### Maximum zone-centre phonon frequency without LO shift, minimum optical phonon frequency and density of crystals of space group Cmcm

Below you will find 10 crystals of space group Cmcm, together with their maximum zone-centre phonon frequency without LO shift, minimum optical phonon frequency and density. These numbers were calculated using UPET and PET-OMAD-S. The mean atomic mass is fixed by the formula alone, so it does not depend on the calculations.

| crystal | mean atomic mass (u) | max. phonon at Γ, no LO shift (cm⁻¹) | min. optical phonon at Γ (cm⁻¹) | density (g/cm³) |
|---|---|---|---|---|
| VGaO4 | 30.8 | 941.79 | 144 | 4.444 |
| ScSi | 36.5 | 402.28 | 190 | 3.442 |
| TiSi | 38.0 | 456.10 | 191 | 4.341 |
| Li2AuP | 60.5 | 424.65 | 46 | 6.245 |
| TaB | 95.9 | 603.87 | 162 | 14.324 |
| InBr | 97.4 | 96.90 | 22 | 5.326 |
| MgHf | 101.4 | 308.97 | −26 | 7.839 |
| RhRu3 | 101.5 | 253.41 | 138 | 12.644 |
| HfSi | 103.3 | 399.22 | 112 | 10.265 |
| AgHgS | 113.5 | 304.40 | −40 | 8.144 |

The mean atomic mass and the maximum zone-centre phonon frequency without LO shift tend to move in opposite directions in this table, although not without exception. Compared with ScSi, TaB has the higher mean atomic mass (95.9 u against 36.5 u), yet its maximum zone-centre phonon frequency without LO shift of 603.87 cm⁻¹ is higher than the 402.28 cm⁻¹ of ScSi. HfSi and InBr form another exception: HfSi has the higher mean atomic mass (103.3 u against 97.4 u), yet its maximum zone-centre phonon frequency without LO shift of 399.22 cm⁻¹ is higher than that of InBr, which is 96.90 cm⁻¹. The highest maximum zone-centre phonon frequency without LO shift in this table is that of VGaO4, 941.79 cm⁻¹, while the lowest is that of InBr, 96.90 cm⁻¹. A word on reading the table: phonon frequencies listed as negative are really imaginary frequencies. Whenever one appears, the structure is not stable in this form.